Point defects in crystals that contain tellurium and their change in volume per atom and distance to the site's neighbours

The table below lists change in volume per atom and distance to the site's neighbours for 12 point defects in crystals that contain tellurium. All values were calculated with PET-MAD-S 1.6 in UPET.

```
crystal      crystal structure                      defect  change in volume (%)  mean distance to neighbours (Å)
Cs2Te3                  Cmc2_1                      25% Ba                 −9.39                           3.7554
Pb3TeSe2                  C2/m   I-doped, cell of 30 atoms                  2.17                           3.4294
Sn2Pb4Te5Se               P3m1  Au-doped, cell of 36 atoms                 −0.41                           3.1420
Ge2SnTe2Se                  Cm  Au-doped, cell of 24 atoms                  1.03                           3.0490
SnPbTeS                    R3m  As-doped, cell of 28 atoms                 −1.44                           3.0090
Sn4TeSe2S5                  Cm  Bi-doped, cell of 24 atoms                  4.13                           2.9744
In2TeC                     R3m  Sb-doped, cell of 28 atoms                 −0.33                           2.8081
MgCd6Te6Se                  Cm                    16.7% In                  1.42                           2.7993
PtTe2                CdI2 type  Al-doped, cell of 27 atoms                  1.97                           2.7719
Zn2TeSe                  P-4m2  Sb-doped, cell of 32 atoms                  0.07                           2.5471
Hg5TeS4                  I-4m2                    12.5% As                  1.34                           2.5457
ZnCd2Te3                  Imm2                    16.7% As                 −4.23                           2.5126
```

The change in volume per atom of Bi-doped Sn4TeSe2S5 is the largest here, 4.13 %. The change in volume per atom of Cs2Te3 with 25% Ba is the smallest, −9.39 %. Knowing the change in volume per atom of a crystal here tells you little about its distance to the site's neighbours. Averaged over the 6 crystals that contain selenium, the change in volume per atom is 1.40 %. For the rest it is −2.01 %.